## Values of Debye temperature and linear thermal expansion coefficient at 300 K for crystals that contain zirconium

The table below lists the Debye temperature and linear thermal expansion coefficient at 300 K of 17 crystals that contain zirconium, calculated with PET-OMAD-S in UPET. Values of the mean atomic mass come from the chemical formula alone and are not outputs of the calculations.

```
crystal,structure,elastic Debye temperature (K),mean atomic mass (u),linear thermal expansion at 300 K (×10⁻⁶/K)
ZrNb2B6,R-3m,839.4,37.99,7
ScZrN2,P4/mmm,774.6,41.05,6
Zr3TiN4,Pm-3m,651.4,47.20,7
ZrHfGe2O8,I-4,544.1,45.25,5
ZrO2,P4_2/nmc,539.9,41.07,10
ZrHf2C3,P-3m1,537.7,80.71,5
ZrTa2C3,Immm,531.5,81.53,6
ZrTaCN,P4/mmm,529.5,74.55,6
ZrMoSi,Pnma,498.0,71.75,7
ZrInN2,P4/mmm,488.7,58.51,11
ZrTi3O8,C222,487.7,30.23,6
ZrTi2Os3,P-3m1,368.5,126.27,7
Zr3HfNi4Sn4,P-43m,355.9,96.81,9
ZrPt3,Cu3Au type,323.7,169.12,9
ZrNi2Sn,Heusler,311.5,81.83,16
ZrPdSn,half-Heusler,297.9,105.45,9
ZrRuSb,half-Heusler,210.6,104.68,8
```

As a rule, though with some exceptions, the Debye temperature is lower for crystals whose mean atomic mass is higher. Against this tendency, the Debye temperature of Zr3TiN4 is higher than that of ZrTi3O8, 651.4 K as opposed to 487.7 K, even though Zr3TiN4 has the higher mean atomic mass of the two (47.20 u as opposed to 30.23 u). Similarly, ZrHf2C3 has a higher mean atomic mass than ZrInN2 (80.71 u and 58.51 u, respectively), whereas its Debye temperature is higher, at 537.7 K against 488.7 K for ZrInN2. Averaged over the 3 crystals that contain tin, the Debye temperature is 321.8 K. The remaining crystals give a mean of 523.2 K.